For each of 9 point defects in crystals that contain tin, the table gives the change in volume per atom and distance to the site's neighbours as calculated with GFN1-xTB in tblite.

```
crystal,crystal structure,defect,change in volume (%),mean distance to neighbours (Å)
Si5SnC6,R3,10% In,2.772,2.212
SiSn,R3m,6.67% Sb,0.284,2.616
Si3Sn,P-4m2,10% In,-0.343,2.676
Ge5Sn3,Pm,8.33% Ga,-0.697,2.522
Si3Ge4Sn,Pmm2,12.5% As,-0.874,2.564
Ge3Sn,P3m1,25% P,-3.017,2.482
Si2Sn,C2/m,25% As,-3.096,2.656
Si7Sn3,I-4m2,16.7% Al,-3.776,2.518
Sn,diamond,6.25% Al,-4.709,2.553
```

Knowing the distance to the site's neighbours of a crystal in this set says little about its change in volume per atom. Although Ge5Sn3 with 8.33% Ga and Si7Sn3 with 16.7% Al match closely in distance to the site's neighbours (2.522 Å against 2.518 Å), their change in volume per atom is clearly different (-0.697 % against -3.776 %).